Below are surface energy, band gap, electron affinity and ionisation energy for 12 films with (11-20) faces. These are calculated values, obtained with r2SCAN in GPAW.

| crystal | crystal structure | film | surface energy (J/m²) | band gap (eV) | electron affinity (eV) | ionisation energy (eV) |
|---|---|---|---|---|---|---|
| AlInO3(11-20) | R3m | 9.7 Å | 1.488 | 1.88 | 4.0 | 5.87 |
| SnPbTeSe(11-20) | R3m | 6.6 Å | 0.372 | 0.64 | 3.9 | 4.59 |
| Cd2TeS(11-20) | R3m | 6.5 Å | 0.315 | 1.89 | 3.9 | 5.75 |
| ZnCdHgTe3(11-20) | P3m1 | 6.7 Å | 0.238 | 1.62 | 3.8 | 5.38 |
| AlIn2Sb3(11-20) | P3m1 | 4.5 Å | 0.411 | 1.45 | 3.7 | 5.15 |
| Cd2PCl(11-20) | R3m | 4.3 Å | 0.220 | 2.24 | 3.6 | 5.85 |
| MgZn2Se3(11-20) | P3m1 | 6.1 Å | 0.476 | 2.71 | 3.3 | 6.02 |
| Zn4SeS3(11-20) | P3m1 | 5.7 Å | 0.482 | 3.15 | 3.2 | 6.37 |
| BaCd2P2(11-20) | P-3m1 | 6.7 Å | 0.688 | 0.80 | 3.1 | 3.92 |
| HfSiC2(11-20) | R3m | 8.3 Å | 1.618 | 0.96 | 2.9 | 3.84 |
| BaAgAs(11-20) | P6_3/mmc | 9.1 Å | 0.772 | 0.67 | 2.7 | 3.41 |
| CsLuS2(11-20) | R-3m | 4.0 Å | 0.375 | 3.38 | 1.8 | 5.21 |

A higher ionisation energy tends to go with a larger band gap. This is a tendency, not a strict rule. An exception: AlInO3(11-20) has a higher ionisation energy than CsLuS2(11-20) (5.87 eV against 5.21 eV), yet its band gap of 1.88 eV is smaller than the 3.38 eV of CsLuS2(11-20). Mean band gap: 2.81 eV for the 3 crystals that contain sulfur, 1.44 eV for the rest.